Calculated values (r2SCAN, the unnamed code) of the formation energy, mean nearest-neighbour distance and density are listed for 6 crystals that contain gallium.

| crystal | structure | formation energy (eV/atom) | mean nearest-neighbour distance (Å) | density (g/cm³) |
|---|---|---|---|---|
| GaAg6Sb | Pmm2 | 0.038 | 2.882 | 9.549 |
| AlGa3Sb3P | R3m | -0.273 | 2.513 | 4.931 |
| Ti2GaPt2Sb | I-42d | -0.961 | 2.585 | 9.995 |
| TiGaO3 | cubic perovskite | -2.039 | 2.078 | 4.863 |
| GdGaO3 | R3c | -2.900 | 2.017 | 8.157 |
| Y2GaInO6 | P-6m2 | -2.908 | 2.060 | 5.732 |

Mean nearest-neighbour distance and formation energy mostly rise together: a larger mean nearest-neighbour distance usually means a higher formation energy. Counterexample: Ti2GaPt2Sb and AlGa3Sb3P. Mean nearest-neighbour distance: 2.585 Å and 2.513 Å. Formation energy: -0.961 eV/atom and -0.273 eV/atom. So Ti2GaPt2Sb has the larger mean nearest-neighbour distance and yet the lower formation energy. Mean nearest-neighbour distance: maximum 2.882 Å (GaAg6Sb), minimum 2.017 Å (GdGaO3).